The table lists the calculated minimum optical phonon frequency, maximum zone-centre phonon frequency without LO shift, lattice thermal conductivity at 300 K and volume per atom of 14 crystals of three elements, obtained at the r2SCAN level with the unnamed plane-wave code.

| crystal | min. optical phonon at Γ (cm⁻¹) | max. phonon at Γ, no LO shift (cm⁻¹) | lattice thermal conductivity at 300 K (W/(m K)) | volume per atom (Å³) |
|---|---|---|---|---|
| ZnCd3Te4 (P3m1) | 24.6 | 179.44 | 4.02 | 33.580 |
| ZnSnSb2 (P-4m2) | 47.5 | 198.39 | 14.62 | 31.543 |
| Cd6SeS5 (P3m1) | 23.7 | 293.97 | 7.50 | 25.952 |
| Al3GaSb4 (R3m) | 41.7 | 329.31 | 39.61 | 29.318 |
| Zn3CdS4 (Pmm2) | 57.8 | 333.64 | 13.34 | 20.885 |
| AlGa4As5 (R3m) | 46.3 | 376.26 | 34.35 | 22.778 |
| Al3InP4 (Amm2) | 73.0 | 435.15 | 38.05 | 21.746 |
| Sr6SnO8 (Fm-3m) | 73.6 | 505.20 | 5.54 | 17.351 |
| Zn2CdO3 (Imm2) | 77.6 | 543.21 | 16.12 | 13.103 |
| Si4GeC3 (P-43m) | 216.4 | 665.04 | 70.16 | 12.653 |
| Ga2InN3 (Imm2) | 129.4 | 665.23 | 81.05 | 12.644 |
| ScAlN2 (Pmmn) | 122.8 | 705.22 | 11.40 | 9.877 |
| Al3InN4 (Amm2) | 136.6 | 751.80 | 82.77 | 11.633 |
| CaMoO4 (I4_1/a) | 113.3 | 894.82 | 3.42 | 12.953 |

Where the volume per atom was larger, the maximum zone-centre phonon frequency without LO shift was usually lower. One exception was CaMoO4 compared with Ga2InN3. Its volume per atom was larger, at 12.953 Å³ versus 12.644 Å³, but its maximum zone-centre phonon frequency without LO shift, at 894.82 cm⁻¹, was higher than the 665.23 cm⁻¹ of Ga2InN3. No crystal in the table exceeded the maximum zone-centre phonon frequency without LO shift of CaMoO4, which came to 894.82 cm⁻¹, and none fell below the 179.44 cm⁻¹ of ZnCd3Te4. Similar volumes per atom did not mean similar maximum zone-centre phonon frequencies without LO shift: Zn2CdO3 and CaMoO4 had 13.103 Å³ and 12.953 Å³, but 543.21 cm⁻¹ and 894.82 cm⁻¹.